### Gold-doped crystals that contain nickel: distance to the site's neighbours and change in volume per atom from calculations

Each row is one of 9 gold-doped crystals that contain nickel, and the columns give the distance to the site's neighbours and change in volume per atom. The numbers are calculated, using r2SCAN+rVV10 as implemented in the unnamed plane-wave code.

```
crystal    crystal structure                      defect  mean distance to neighbours (Å)  change in volume (%)
Co5NiS8                F-43m  Au-doped, cell of 56 atoms                             2.34                 1.540
Zr3Ni3Sb4              I-43d  Au-doped, cell of 40 atoms                             2.79                 1.572
Ga5Ni                 I4/mcm  Au-doped, cell of 24 atoms                             2.70                 3.798
MnNiHO3               Cmc2_1  Au-doped, cell of 24 atoms                             2.15                 2.759
Al4CoNi3              P4/mmm  Au-doped, cell of 64 atoms                             2.58                 1.248
Ni2Ge               P6_3/mmc  Au-doped, cell of 36 atoms                             2.67                 2.126
FeNi3             Cu3Au type  Au-doped, cell of 32 atoms                             2.56                 2.206
Al3NiCuPt                R3m  Au-doped, cell of 24 atoms                             2.78                 2.208
NiCu                  P4/mmm  Au-doped, cell of 32 atoms                             2.55                 1.878
```

If you scan the change in volume per atom column, the top value belongs to Au-doped Ga5Ni with 3.798 % and the bottom value to Au-doped Al4CoNi3 with 1.248 %. Knowing the distance to the site's neighbours of a crystal here doesn't let you guess its change in volume per atom. There is no clear pattern between them.